This table holds 11 crystals of space group P3m1 that contain arsenic. Each row gives the density and mean nearest-neighbour distance, calculated with PBEsol in the unnamed plane-wave code.

| crystal | density (g/cm³) | mean nearest-neighbour distance (Å) |
|---|---|---|
| Li3Ag3SbAs | 6.11 | 2.64 |
| Ga2InSb2As | 5.55 | 2.62 |
| ScGaAs2 | 4.33 | 2.50 |
| Al3Ga2InAs6 | 4.60 | 2.47 |
| ScAl2Ga3As6 | 4.45 | 2.47 |
| ScAlIn4As5N | 5.12 | 2.44 |
| YInAsN | 5.45 | 2.31 |
| GaBAs2 | 5.36 | 2.20 |
| B3Sb2As | 5.93 | 2.17 |
| AlGa2In3As3N3 | 5.74 | 2.16 |
| AlSbAsN | 4.86 | 2.16 |

Li3Ag3SbAs has the highest density in the table, at 6.11 g/cm³. ScGaAs2 has the lowest, at 4.33 g/cm³. Compare the density with the mean nearest-neighbour distance. No clear trend links them in this set. The mean density is 4.63 g/cm³ for the 3 crystals that contain scandium and 5.45 g/cm³ for all others.